Table of elastic constant C13 and volume per atom: crystals of space group P-6m2 that contain copper

This table holds calculated elastic constant C13 and volume per atom for 12 crystals of space group P-6m2 that contain copper. The method is EAM, and the program is LAMMPS 22 Jul 2025.

| crystal | C13 (GPa) | volume per atom (Å³) |
|---|---|---|
| Co3Cu | 96.52 | 11.290 |
| Co5Cu3 | 89.55 | 11.437 |
| Co2NiCu | 85.27 | 11.266 |
| CoCu2Ag | 84.77 | 13.318 |
| NiCu6Pt | 76.04 | 11.659 |
| CoCu3 | 74.41 | 11.753 |
| Cu7Au | 73.93 | 12.588 |
| Co3Cu5 | 72.46 | 12.788 |
| Ni2Cu3Ag3 | 67.71 | 14.919 |
| Co3Ni2Cu3 | 65.71 | 12.556 |
| Al3Cu5 | 65.64 | 14.531 |
| TiTaCu2 | 55.13 | 14.660 |

As volume per atom rises, elastic constant C13 mostly falls. Against this tendency, the volume per atom of CoCu2Ag exceeds that of Co3Ni2Cu3 (13.318 Å³ against 12.556 Å³), while its elastic constant C13 is higher: 84.77 GPa against 65.71 GPa. Ni2Cu3Ag3 and Al3Cu5 are another exception. Ni2Cu3Ag3 has the larger volume per atom (14.919 Å³ against 14.531 Å³), yet its elastic constant C13 is higher than that of Al3Cu5 (67.71 GPa against 65.64 GPa). The 7 entries that contain cobalt average 81.24 GPa in elastic constant C13, against 67.69 GPa for all other entries.